For 7 point defects in crystals that contain nitrogen, the distance to the site's neighbours, change in volume per atom and maximum atomic spin moment were calculated with r2SCAN using the unnamed code, and the results are collected below.

| crystal | crystal structure | defect | mean distance to neighbours (Å) | change in volume (%) | max. spin moment of an atom (μB) |
|---|---|---|---|---|---|
| NbN | WC type | Fe-doped, cell of 36 atoms | 2.2689 | -0.8 | 3.0 |
| ScInN2 | Pmn2_1 | C-doped, cell of 32 atoms | 2.2018 | 0.9 | 0.5 |
| Ta3NbN4O4 | Cm | 12.5% C | 1.9945 | 1.0 | 0.4 |
| Al2GaN3 | P3m1 | Cd-doped, cell of 48 atoms | 2.1526 | 1.9 | 0.2 |
| Cu3N | ReO3 type | 11.1% Si | 2.2148 | 3.7 | 0.1 |
| MgGeN2 | Pna2_1 | Bi-doped, cell of 32 atoms | 2.1999 | 4.1 | 0.2 |
| Mg2PN3 | Cmc2_1 | Se-doped, cell of 36 atoms | 2.2281 | 7.0 | 0.1 |

No clear trend connects change in volume per atom with distance to the site's neighbours in this set. Ta3NbN4O4 with 12.5% C sits at the bottom of the distance to the site's neighbours range with 1.9945 Å, and Fe-doped NbN at the top with 2.2689 Å.